# Table of band gap and volume per atom for crystals of space group C2/m that contain oxygen

We calculate the band gap and volume per atom of 10 crystals of space group C2/m that contain oxygen with PBE in GPAW 26.7.0, and the table below gives the results.

| crystal | band gap (eV) | volume per atom (Å³) |
|---|---|---|
| AlCo2CuO4 | 0.000 | 10.35 |
| Hf2TiWO8 | 0.000 | 12.07 |
| Bi4PBrO4 | 0.426 | 19.85 |
| Bi4PIO4 | 0.439 | 20.57 |
| Bi4PClO4 | 0.452 | 19.47 |
| HgSiO3 | 0.469 | 12.22 |
| Pb6Te5O | 0.633 | 33.12 |
| ScIn3Cu4O8 | 0.639 | 13.94 |
| LaYCu2O4 | 2.561 | 17.01 |
| LuAlO3 | 4.183 | 11.72 |

The volume per atom is largest for Pb6Te5O, at 33.12 Å³, and smallest for AlCo2CuO4, at 10.35 Å³. For these crystals, the band gap tells us little about the volume per atom: the two show no clear relation. Down the group, the volume per atom grows step by step: Bi4PClO4 19.47 Å³, Bi4PBrO4 19.85 Å³, Bi4PIO4 20.57 Å³. The band gap of Pb6Te5O is 0.633 eV and that of ScIn3Cu4O8 is 0.639 eV, almost the same, yet the volume per atom differs clearly, 33.12 Å³ against 13.94 Å³. PBE usually gives band gaps smaller than those measured.